This table collects 7 point defects in crystals that contain molybdenum. Their density of states near the Fermi level and distance to the site's neighbours were calculated with VASP at the r2SCAN level.

```
crystal  crystal structure    defect  DOS within 0.4 eV of the Fermi level (states/eV per atom)  mean distance to neighbours (Å)
TaMoN2               P-3m1     25% C                                                      0.311                             2.21
Mo3Ge                Pm-3n    25% Ga                                                      0.478                             2.76
TiMo7                 Cmmm  3.57% Nb                                                      0.548                             2.75
NbWMo                 P3m1  16.7% Ag                                                      0.632                             2.83
AlWMo2             Heusler    25% Hg                                                      0.741                             2.80
Nb2WMo                P2/m    25% Sc                                                      0.892                             2.83
TiMo2                 Fmmm    25% Zr                                                      0.909                             2.79
```

Crystals with a higher density of states near the Fermi level tend to have a larger distance to the site's neighbours as well, though not in every case. The trend does not hold for TiMo2 with 25% Zr and NbWMo with 16.7% Ag. TiMo2 with 25% Zr has a higher density of states near the Fermi level than NbWMo with 16.7% Ag (0.909 states/eV per atom and 0.632 states/eV per atom). Its distance to the site's neighbours of 2.79 Å is still smaller than the 2.83 Å of NbWMo with 16.7% Ag. If you split the table, the 3 crystals that contain tungsten come to a mean distance to the site's neighbours of 2.82 Å, compared with 2.63 Å for the rest.